Values of density and mean nearest-neighbour distance for 8 crystals that contain magnesium are given below. They were calculated with LAMMPS at the rigid-ion Morse level. The mean atomic mass is not a calculated result. It follows from the formula.

| crystal | structure | density (g/cm³) | mean nearest-neighbour distance (Å) | mean atomic mass (u) |
|---|---|---|---|---|
| CaMgSi2O6 | C2/c | 3.19 | 1.7108 | 21.65 |
| Mg3ZnSi2O8 | R-3m | 3.98 | 1.7659 | 23.03 |
| Mg5Zn2O7 | I4/mmm | 4.60 | 2.0985 | 26.02 |
| Mg5Zn3O8 | R3m | 4.95 | 2.1038 | 27.85 |
| Mg2ZrTiO6 | R3 | 4.19 | 1.9881 | 28.37 |
| Mg4Zn3O7 | C2/m | 5.16 | 2.0955 | 28.95 |
| MgZn2O3 | C2 | 4.76 | 1.9665 | 33.84 |
| Mg2SiGeSn2O10 | Cm | 4.88 | 1.8697 | 34.17 |

Where the density is higher, the mean nearest-neighbour distance is mostly larger too. Mg2SiGeSn2O10 and Mg5Zn2O7 go against this tendency. Mg2SiGeSn2O10 has the higher density of the two (4.88 g/cm³ against 4.60 g/cm³). Yet its mean nearest-neighbour distance is smaller: 1.8697 Å against 2.0985 Å. For Mg5Zn3O8 the mean nearest-neighbour distance is 2.1038 Å, the largest value here. For CaMgSi2O6 it is 1.7108 Å, the smallest value.

These calculations do not tell us whether each crystal can be made. Some of them exist only on paper.